**Films with (11-20) faces and their mean nearest-neighbour distance and minimum direct gap**

For 18 films with (11-20) faces, mean nearest-neighbour distance and minimum direct gap were calculated with GPAW at the r2SCAN level, and the results are collected below.

```
crystal          crystal structure    film  mean nearest-neighbour distance (Å)  minimum direct gap (eV)
Si3C(11-20)                   P3m1   6.7 Å                               1.9702                     0.74
MgCdSeS(11-20)                P3m1   6.3 Å                               2.4558                     2.88
ZnCdTe2(11-20)                P3m1   8.8 Å                               2.6477                     2.24
Li2S(11-20)               P6_3/mmc   7.8 Å                               2.3096                     3.86
Al2PN(11-20)                  P3m1   5.2 Å                               1.9611                     2.05
ScCuTe2(11-20)                P3m1   6.4 Å                               2.6332                     0.86
AlGeP(11-20)                  P3m1   3.9 Å                               2.3143                     1.35
Ga2BAs3(11-20)                P3m1   3.9 Å                               2.1915                     1.99
GaAlAs2(11-20)                P3m1  12.0 Å                               2.4333                     1.80
AlGaSbAs(11-20)               P3m1   6.3 Å                               2.4858                     1.17
SiGe2C(11-20)                 P3m1   3.5 Å                               1.9755                     0.16
KClO3(11-20)                   R3m   8.6 Å                               1.7589                     5.80
Zn2TeSe(11-20)                P3m1   4.2 Å                               2.4186                     3.24
B3AsP2(11-20)                 P3m1   8.1 Å                               1.9453                     1.07
AlAs(11-20)               wurtzite  18.0 Å                               2.4401                     2.01
HfSiC2(11-20)                 P3m1   8.4 Å                               1.9132                     1.55
Cd2PCl(11-20)                 P3m1   6.4 Å                               2.4908                     1.45
GaInAs2(11-20)                 R3m   6.2 Å                               2.4928                     0.94
```

The largest mean nearest-neighbour distance in the table belongs to ZnCdTe2(11-20), at 2.6477 Å, and the smallest to KClO3(11-20), at 1.7589 Å. Across these crystals, minimum direct gap does not follow mean nearest-neighbour distance in any obvious way. Close in mean nearest-neighbour distance, at 2.3096 Å and 2.3143 Å, Li2S(11-20) and AlGeP(11-20) still lie well apart in minimum direct gap, with 3.86 eV and 1.35 eV.